The table below lists the minimum optical phonon frequency and Debye temperature of 8 crystals that contain silicon, as calculated with PET-MAD-S 1.6 in UPET 0.3.1.

```
crystal     structure  min. optical phonon at Γ (cm⁻¹)  elastic Debye temperature (K)
Ti2SiN       P6_3/mmc                              123                         676.72
W3MoSi8          Immm                              168                         607.15
VW2Si4Ge2        Fmmm                              133                         565.88
Zr3Nb5Si8          Pm                              118                         536.53
W2SiGe3          Amm2                              137                         474.23
SrAgSi3          I4mm                               94                         316.90
CdAg2SiS4       I-42m                               35                         230.23
CdAg2SiSe4        I-4                               19                         171.16
```

A general tendency may be observed here: the higher the minimum optical phonon frequency, the higher, as a rule, the Debye temperature. Consider, as a counterexample, W2SiGe3 and Ti2SiN. The minimum optical phonon frequency is 137 cm⁻¹ for W2SiGe3 and 123 cm⁻¹ for Ti2SiN, whereas the Debye temperature is 474.23 K and 676.72 K, so the Debye temperature of W2SiGe3 is lower despite its higher minimum optical phonon frequency. The mean minimum optical phonon frequency is 49 cm⁻¹ among the 3 crystals that contain silver and 136 cm⁻¹ among the rest.